### Computed density and lattice parameter a for crystals with the Heusler structure

This table covers 10 crystals with the Heusler structure. For each it gives density and lattice parameter a, as calculated with PBEsol using VASP 6.6.1.

| crystal | density (g/cm³) | a (Å) |
|---|---|---|
| Mg2CdAu | 8.0 | 6.665 |
| Li2CuP | 3.8 | 5.759 |
| MgSc2Tl | 6.0 | 7.056 |
| Eu2AgGe | 8.2 | 7.321 |
| TiCo2Sn | 8.7 | 6.004 |
| YInCu2 | 7.9 | 6.539 |
| ZrGaNi2 | 8.4 | 6.033 |
| Ru2SiGe | 9.7 | 5.912 |
| GaCuAu2 | 14.5 | 6.225 |
| MnCo2Sb | 9.4 | 5.929 |

Eu2AgGe has the largest lattice parameter a in the table, 7.321 Å. Li2CuP has the smallest lattice parameter a, 5.759 Å. In this table, the density does not clearly track the lattice parameter a.